# A table of heat capacity at 300 K, transverse speed of sound and Young's modulus for crystals of space group P-4m2

Using UPET 0.3.1 at the PET-OMAD-S level, the heat capacity at 300 K, transverse speed of sound and Young's modulus were worked out for 12 crystals of space group P-4m2, as the table shows.

\begin{tabular}{lrrr}
\hline
crystal & isobaric heat capacity at 300 K (J/(K·mol of atoms)) & transverse speed of sound (km/s) & Young's modulus (GPa) \\
\hline
NbVFe2Sb2 & 23.1 & 2.52 & 146 \\
Si7Sn & 20.8 & 3.62 & 102 \\
Si7Ge & 20.5 & 4.23 & 124 \\
Nb2Fe2SbAs & 23.1 & 3.05 & 206 \\
Li2Al2SiGe & 21.9 & 4.21 & 113 \\
Be2TeSe & 20.4 & 2.98 & 105 \\
GaBN2 & 14.3 & 5.60 & 416 \\
YScNi2Bi2 & 24.3 & 2.46 & 135 \\
YScPt2Sb2 & 24.3 & 2.35 & 138 \\
AlBN2 & 13.2 & 7.01 & 412 \\
Li2MgZnAs2 & 23.0 & 3.11 & 90 \\
InBN2 & 16.2 & 4.30 & 300 \\
\hline
\end{tabular}

Crystals with a higher transverse speed of sound mostly had a lower heat capacity at 300 K. The tendency did not hold for Li2Al2SiGe and Be2TeSe. Although Li2Al2SiGe had the higher transverse speed of sound, 4.21 km/s against 2.98 km/s, its heat capacity at 300 K was higher (21.9 J/(K·mol of atoms) against 20.4 J/(K·mol of atoms)).

The calculations left open whether all of these crystals could be made. A few existed only as predictions on paper.